## Calculated density of states near the Fermi level, net spin moment per atom and degree of spin polarisation near the Fermi level: crystals of space group Im-3m

The table below lists the density of states near the Fermi level, net spin moment per atom and degree of spin polarisation near the Fermi level of 7 crystals of space group Im-3m, calculated with LDA in FLEUR MaX-R8.1. Note the two steps: the structures were relaxed with PBEsol, and the properties were calculated afterwards with a different method. Keep in mind that the mean atomic mass is given by the formula. It is not an output of the calculations.

```
crystal	DOS within 0.2 eV of the Fermi level (states/eV per atom)	net moment per atom (μB)	degree of spin polarisation (%)	mean atomic mass (u)
Co3Cu5	1.030	0.4	72.71	61.82
Fe4Co3Pt	1.234	2.1	73.40	74.41
Fe4Co3Pd	1.179	2.0	73.41	63.32
MnFe4Co3	1.022	2.1	2.73	56.89
Fe5Co3	0.683	2.2	36.22	57.00
Fe4Co3Ni	1.186	2.0	74.29	57.36
CoRu7	1.966	0.3	2.24	95.80
```

As a tendency, a crystal with a higher mean atomic mass also has a higher density of states near the Fermi level. One exception is Co3Cu5, whose mean atomic mass of 61.82 u is higher than the 57.36 u of Fe4Co3Ni, whilst its density of states near the Fermi level, 1.030 states/eV per atom, is lower than 1.186 states/eV per atom.